The following table holds 7 films with (11-20) faces together with their band gap, electron affinity, ionisation energy and mean nearest-neighbour distance, all calculated by me with r2SCAN in VASP 6.6.1.

```json
[
  {"crystal": "GaSiO3(11-20)", "crystal structure": "P-31m", "film": "9.4 Å", "band gap (eV)": 3.929, "electron affinity (eV)": 3.775, "ionisation energy (eV)": 7.704, "mean nearest-neighbour distance (Å)": 1.7594},
  {"crystal": "HgSe(11-20)", "crystal structure": "wurtzite", "film": "4.4 Å", "band gap (eV)": 1.669, "electron affinity (eV)": 4.006, "ionisation energy (eV)": 5.674, "mean nearest-neighbour distance (Å)": 2.5595},
  {"crystal": "MgBe2As2(11-20)", "crystal structure": "P-3m1", "film": "3.8 Å", "band gap (eV)": 2.226, "electron affinity (eV)": 3.314, "ionisation energy (eV)": 5.540, "mean nearest-neighbour distance (Å)": 2.2908},
  {"crystal": "GaHgSbTe(11-20)", "crystal structure": "R3m", "film": "11.1 Å", "band gap (eV)": 0.869, "electron affinity (eV)": 4.097, "ionisation energy (eV)": 4.966, "mean nearest-neighbour distance (Å)": 2.6676},
  {"crystal": "Pb2TeS(11-20)", "crystal structure": "R-3m", "film": "8.9 Å", "band gap (eV)": 1.433, "electron affinity (eV)": 3.396, "ionisation energy (eV)": 4.829, "mean nearest-neighbour distance (Å)": 2.8221},
  {"crystal": "Si3C(11-20)", "crystal structure": "P3m1", "film": "8.4 Å", "band gap (eV)": 0.299, "electron affinity (eV)": 4.520, "ionisation energy (eV)": 4.819, "mean nearest-neighbour distance (Å)": 1.9831},
  {"crystal": "CaCd2P2(11-20)", "crystal structure": "P-3m1", "film": "4.3 Å", "band gap (eV)": 1.448, "electron affinity (eV)": 3.350, "ionisation energy (eV)": 4.799, "mean nearest-neighbour distance (Å)": 2.6260}
]
```

In most cases, the crystal with the larger band gap also has the higher ionisation energy. The tendency does not hold for CaCd2P2(11-20) and GaHgSbTe(11-20): although the band gap of CaCd2P2(11-20) (1.448 eV) is larger than that of GaHgSbTe(11-20) (0.869 eV), the ionisation energy of CaCd2P2(11-20) (4.799 eV) is lower than that of GaHgSbTe(11-20) (4.966 eV).